Computed minimum direct gap and electronic permittivity of selected crystals that contain zirconium

For 14 crystals that contain zirconium, the minimum direct gap and electronic permittivity were calculated with PBE using VASP, and the results are collected in the table below.

| crystal | minimum direct gap (eV) | electronic relative permittivity |
|---|---|---|
| K2ZrAlBO6 (R3m) | 3.5 | 3.203 |
| Li2ZrF6 (P-31m) | 6.8 | 2.323 |
| ZrTiO4 (P-42_1m) | 2.4 | 6.320 |
| ZrSi3O8 (P3) | 5.1 | 2.300 |
| NaZrTiBiO6 (Cm) | 3.2 | 4.232 |
| ZrTi2O6 (C222) | 3.7 | 3.322 |
| ZrCoSb (half-Heusler) | 1.7 | 18.634 |
| ZrSiO4 (F-43m) | 4.9 | 2.311 |
| BaCaZr2O6 (Cmmm) | 3.3 | 4.777 |
| BaZrSnPbO6 (F-43m) | 3.1 | 5.571 |
| Sr2ZrTiO6 (Fm-3m) | 2.4 | 5.311 |
| ZrO2 (P2_1/c) | 3.7 | 5.238 |
| BaSrZr2O6 (Imm2) | 3.6 | 4.744 |
| ZrO2 (Pca2_1) | 4.0 | 5.456 |

As the minimum direct gap becomes larger, the electronic permittivity mostly becomes lower, with some exceptions. The trend does not hold everywhere. Compare ZrO2 (Pca2_1) and NaZrTiBiO6, with a minimum direct gap of 4.0 eV and 3.2 eV respectively. Although ZrO2 (Pca2_1) has the larger minimum direct gap, its electronic permittivity of 5.456 is higher than the 4.232 found for NaZrTiBiO6. At the top of the range for electronic permittivity is ZrCoSb, with 18.634. At the bottom is ZrSi3O8, with 2.300.